For 11 crystals of two elements I computed the density and volume per atom using PBE as implemented in VASP. The values are collected below. The mean atomic mass is not a result of the calculations. It follows directly from the formula. PBE tends to give slightly larger volumes than measured, and therefore slightly low densities.

```
crystal	density (g/cm³)	volume per atom (Å³)	mean atomic mass (u)
Ti4C3 (C2/m)	4.65	11.61	32.50
Hf3Pd (Cu3Au type)	13.20	20.19	160.47
AgOs2 (I4/mmm)	14.74	18.34	162.78
GaMo (NiAs type)	8.04	17.11	82.84
NaRh (WC type)	6.32	16.55	62.95
Ba4N (Pm-3m)	4.42	42.31	112.67
TeSe3 (Cmmm)	6.03	25.08	91.13
BeSb (P4mm)	5.78	18.80	65.39
PdTe5 (F-43m)	7.14	28.86	124.07
SiB5 (P-6m2)	2.92	7.80	13.69
VAs3 (Pm-3n)	6.80	16.84	68.93
```

Of all entries, Ba4N comes out with the largest volume per atom (42.31 Å³), while SiB5 has the smallest (7.80 Å³). On the whole, the mean atomic mass is higher where the volume per atom is larger. Ba4N does not fit this: its volume per atom is larger than that of AgOs2 (42.31 Å³ against 18.34 Å³), yet its mean atomic mass is lower (112.67 u against 162.78 u).